The distance to the site's neighbours and change in volume per atom of 9 point defects in crystals that contain phosphorus were calculated with UPET at the PET-MAD-S 1.6+D3(BJ) level and are collected in the table.

```
crystal      crystal structure                                                                defect  mean distance to neighbours (Å)  change in volume (%)
InBP2                    P-4m2                                            Zn-doped, cell of 32 atoms                            2.337                 −2.09
ZrPCl                     P3m1  Se-doped, +0.8% biaxial strain in the (0001) plane, cell of 27 atoms                            2.709                 −0.50
Al4AsP3                  P-4m2                     12.5% Ge, +1.5% biaxial strain in the (001) plane                            2.418                 −0.09
AlP                zinc blende                                            As-doped, cell of 54 atoms                            2.412                  0.40
Ga5InAs3P3                  Cm                                                               16.7% S                            2.492                  0.54
InP                zinc blende                                            As-doped, cell of 32 atoms                            2.608                  0.63
Ag3PS4                  Pmn2_1                                            Se-doped, cell of 32 atoms                            2.204                  0.90
GaBP2                      R3m                                            Sn-doped, cell of 28 atoms                            2.407                  1.85
Ga2In4As3P3               P3m1                                                              16.7% Se                            2.574                  2.23
```

The largest change in volume per atom belongs to Ga2In4As3P3 with 16.7% Se (2.23 %), the smallest change in volume per atom to Zn-doped InBP2 (−2.09 %). We see no obvious link between change in volume per atom and distance to the site's neighbours in this set. Of the crystals listed, 3 contain gallium. Their mean change in volume per atom is 1.54 %, compared with −0.12 % for the rest.